Listed below are the minimum direct gap and density of 6 crystals of space group Cmcm that contain fluorine. All values were calculated at the r2SCAN level, with VASP 6.6.1 used throughout.

| crystal | minimum direct gap (eV) | density (g/cm³) |
|---|---|---|
| NaBF4 | 9.482 | 2.7 |
| K2SeOF4 | 5.679 | 3.2 |
| K2TeOF4 | 5.481 | 3.6 |
| K2WOF4 | 1.233 | 4.3 |
| LaCN2F | 3.133 | 5.0 |
| BiCN2F | 1.795 | 6.9 |

The highest density in the table is found for BiCN2F (6.9 g/cm³), and the lowest for NaBF4 (2.7 g/cm³). A higher density is, in most cases, accompanied by a smaller minimum direct gap. LaCN2F goes against this: its density is higher than that of K2WOF4 (5.0 g/cm³ against 4.3 g/cm³), yet its minimum direct gap is larger (3.133 eV against 1.233 eV).